What follows are 8 crystals that contain germanium with their minimum optical phonon frequency and band gap. Every value comes from our own AM05 calculations in VASP 6.6.1.

```
crystal   structure  min. optical phonon at Γ (cm⁻¹)  band gap (eV)
Si2Ge          Imm2                            99.30            0.5
SiGe           P3m1                            63.68            0.4
Si5Ge3         Pmm2                            79.65            0.3
SiGe3          P3m1                            44.63            0.2
TiGe      NiAs type                           155.19            0.0
Al2GeC     P6_3/mmc                            65.17            0.0
CoGe          P2_13                           146.21            0.0
ThNi2Ge2     I4/mmm                            49.42            0.0
```

Split the table in two: the 4 crystals that contain silicon average 0.3 eV in band gap, and the rest average 0.0 eV. In this table, the band gap and the minimum optical phonon frequency show no clear relation to each other.